We ran MACE-MPA-0 calculations in MACE for 8 crystals that contain cadmium. The table shows the resulting mean nearest-neighbour distance, density, transverse speed of sound and Poisson's ratio.

\begin{tabular}{lrrrrr}
\hline
crystal & structure & mean nearest-neighbour distance (Å) & density (g/cm³) & transverse speed of sound (km/s) & Poisson's ratio \\
\hline
Ca10ZnCdO12 & C2/m & 2.362 & 3.88 & 3.94 & 0.263 \\
Li2LaCd & Heusler & 3.124 & 4.69 & 1.39 & 0.325 \\
Zn2Cd4Se5S & P3m1 & 2.567 & 5.10 & 1.79 & 0.341 \\
Mg6ZnCdS8 & P-1 & 2.604 & 3.34 & 3.47 & 0.262 \\
MgZnCd2O4 & Cmc2\_1 & 2.052 & 5.42 & 2.27 & 0.375 \\
MgCdGeSnO6 & R3 & 1.992 & 6.22 & 3.65 & 0.289 \\
Cd3Ni2Pt2Sn3 & Pm & 2.672 & 10.20 & 1.67 & 0.350 \\
CaMg3CdO5 & Imm2 & 2.183 & 4.43 & 4.12 & 0.258 \\
\hline
\end{tabular}

Of all crystals in the table, CaMg3CdO5 has the highest transverse speed of sound (4.12 km/s). Li2LaCd has the lowest transverse speed of sound (1.39 km/s). Crystals with a higher transverse speed of sound tend to have a lower Poisson's ratio. The trend is not strict. For MgZnCd2O4 the transverse speed of sound is 2.27 km/s, for Li2LaCd it is 1.39 km/s. So MgZnCd2O4 has the higher transverse speed of sound. But the Poisson's ratio of MgZnCd2O4 (0.375) is higher than that of Li2LaCd (0.325). Group the crystals by whether they contain oxygen. The 4 that do have a mean transverse speed of sound of 3.50 km/s. Those that do not have a mean of 2.08 km/s.